**Computed values for films that contain nitrogen: band gap, electron affinity and ionisation energy**

Below are the band gap, electron affinity and ionisation energy of 11 films that contain nitrogen. All values come from calculations with r2SCAN in GPAW.

```
crystal         crystal structure    film  band gap (eV)  electron affinity (eV)  ionisation energy (eV)
Ge2SnN4(010)               P2_1/m   6.4 Å            0.9                    5.26                    6.20
Si2SnN4(010)               P2_1/m   6.1 Å            1.0                    5.07                    6.06
InN(110)              zinc blende   7.1 Å            0.8                    4.62                    5.39
B2PN(11-20)                   R3m   8.6 Å            0.6                    4.43                    5.01
Al3SbPN(010)                   Cm   7.3 Å            1.4                    3.77                    5.21
Al2InN3(110)               Cmc2_1   9.8 Å            2.0                    3.51                    5.53
AlB2N3(010)                    Cc   4.0 Å            3.0                    2.97                    6.02
YSc2In3N6(100)               C2/m  20.9 Å            1.8                    2.65                    4.42
MgSiN2(11-20)                R-3m   7.1 Å            1.8                    2.47                    4.26
AlBN2(11-20)                  R3m   5.7 Å            3.2                    2.30                    5.50
Hf2N2O(001)                  C2/c   4.8 Å            0.8                    1.88                    2.63
```

With 6.20 eV, the ionisation energy of Ge2SnN4(010) is the highest in the table. The ionisation energy of Hf2N2O(001), 2.63 eV, is the lowest. As a tendency, a larger electron affinity goes with a higher ionisation energy. A few crystals may depart from it. Not every pair follows the tendency. InN(110) has the larger electron affinity (4.62 eV, compared with 2.97 eV for AlB2N3(010)), yet its ionisation energy is lower (5.39 eV, compared with 6.02 eV). Likewise, the tendency does not hold for B2PN(11-20) and AlBN2(11-20). B2PN(11-20) has the larger electron affinity of the two (4.43 eV, while AlBN2(11-20) has 2.30 eV), and yet its ionisation energy (5.01 eV) is lower than that of AlBN2(11-20) (5.50 eV).